# The maximum gap near the Fermi level and maximum shift of a host atom of point defects in crystals that contain barium

The table below lists the maximum gap near the Fermi level and maximum shift of a host atom of 11 point defects in crystals that contain barium, calculated with PBE in the unnamed plane-wave code.

| crystal | crystal structure | defect | max. gap near the Fermi level (eV) | max. shift of a host atom (Å) |
|---|---|---|---|---|
| Ba3P4 | Fdd2 | Ba interstitial, cell of 29 atoms | 0.357 | 2.0 |
| Ba2NaCu2AgO4 | P-1 | Ag-on-Ba antisite, cell of 30 atoms | 1.436 | 0.7 |
| BaLiF3 | cubic perovskite | F interstitial, cell of 41 atoms | 5.306 | 0.6 |
| Ba2ScSbO6 | P4/mmm | O interstitial, cell of 41 atoms | 0.872 | 0.6 |
| Ba2MnO3 | C2/c | Mn vacancy, cell of 23 atoms | 0.424 | 0.5 |
| BaS2 | C2/c | S vacancy, cell of 23 atoms | 1.542 | 0.4 |
| BaLi2GeS4 | I-42m | S vacancy, cell of 31 atoms | 1.634 | 0.4 |
| BaSnP2O8 | C2/m | O vacancy (site 2 of 3), cell of 35 atoms | 3.162 | 0.3 |
| KBa4Sb3O | I4/mcm | O interstitial, cell of 37 atoms | 1.068 | 0.3 |
| BaHfS3 | cubic perovskite | Hf-on-Ba antisite, cell of 40 atoms | 0.779 | 0.2 |
| BaCdPF | P4/nmm | F vacancy, cell of 31 atoms | 0.867 | 0.1 |

Of the crystals in the table, the F interstitial in BaLiF3 has the largest maximum gap near the Fermi level (5.306 eV) and the Ba interstitial in Ba3P4 the smallest (0.357 eV). There is no evident relation in this table between the maximum shift of a host atom of a crystal and its maximum gap near the Fermi level.